Here we compare 9 point defects in crystals that contain silicon. For each one the table gives the distance to the site's neighbours and change in volume per atom. The values come from PET-OMat-S calculations in UPET 0.3.1.

```
crystal,crystal structure,defect,mean distance to neighbours (Å),change in volume (%)
Si3N4,I-43d,"Bi-doped, cell of 28 atoms",2.176,6.18
HfTiSi4,Amm2,5% Ga,2.689,0.40
CoNi3Si4,R3,6.25% Al,2.595,0.35
Si7Ge8Sn,Cm,"B-doped, cell of 32 atoms",2.151,-2.70
SiGe2Sn,R3m,25% C,2.259,-13.84
CoSi2,fluorite,25% Cd,2.556,14.52
WSiC2,R3m,14.3% Fe,1.990,-1.67
Si3C,R3m,25% B,2.029,1.28
ZnSiN2,R3m,"Ga-doped, cell of 28 atoms",1.857,1.03
```

At the top of the distance to the site's neighbours scale stands HfTiSi4 with 5% Ga, with 2.689 Å. At the bottom stands Ga-doped ZnSiN2, with 1.857 Å. We find no clear link between the change in volume per atom and the distance to the site's neighbours in these crystals.